**Overview of mean nearest-neighbour distance, density and density of states near the Fermi level in crystals that contain germanium**

This table collects 13 crystals that contain germanium. Their mean nearest-neighbour distance, density and density of states near the Fermi level were calculated with VASP at the r2SCAN+rVV10 level. Keep in mind that the mean atomic mass comes from the chemical formula, not from the calculations.

```
crystal             mean nearest-neighbour distance (Å)  density (g/cm³)  DOS within 0.2 eV of the Fermi level (states/eV per atom)  mean atomic mass (u)
TaGe (zinc blende)                               2.5156              8.6                                                      0.678                   127
RhGe (Pnma)                                      2.4681              9.7                                                      0.443                    88
SiGe (I-4m2)                                     2.5670              5.0                                                      0.341                    50
MnCo2Ge (Heusler)                                2.4573              8.9                                                      0.317                    61
CdGeSe (P3m1)                                    2.7707              6.5                                                      0.317                    88
Si4Ge2SnC3 (Imm2)                                2.0253              4.3                                                      0.145                    41
Ge3Pb (P-6m2)                                    2.5108              6.5                                                      0.124                   106
Ge2Te (Cmcm)                                     2.5125              5.4                                                      0.113                    91
BaGe2 (CdI2 type)                                2.8328              5.7                                                      0.106                    94
Mo2Si3Ge (Amm2)                                  2.5976              7.0                                                      0.074                    58
CaZnGeAs2 (P-6m2)                                2.6033              4.4                                                      0.042                    66
GeP (R3m)                                        2.3415              3.9                                                      0.020                    52
Mg2CdGeS4 (Cm)                                   2.5276              4.0                                                      0.012                    45
```

As a rule of thumb for this set, the higher the density of states near the Fermi level, the higher the density, with some exceptions. The trend does not hold for SiGe and Mo2Si3Ge. SiGe has a higher density of states near the Fermi level than Mo2Si3Ge (0.341 states/eV per atom and 0.074 states/eV per atom). Its density of 5.0 g/cm³ is still lower than the 7.0 g/cm³ of Mo2Si3Ge. If you sort by density of states near the Fermi level, TaGe comes out on top with 0.678 states/eV per atom, while Mg2CdGeS4 sits at the bottom with 0.012 states/eV per atom.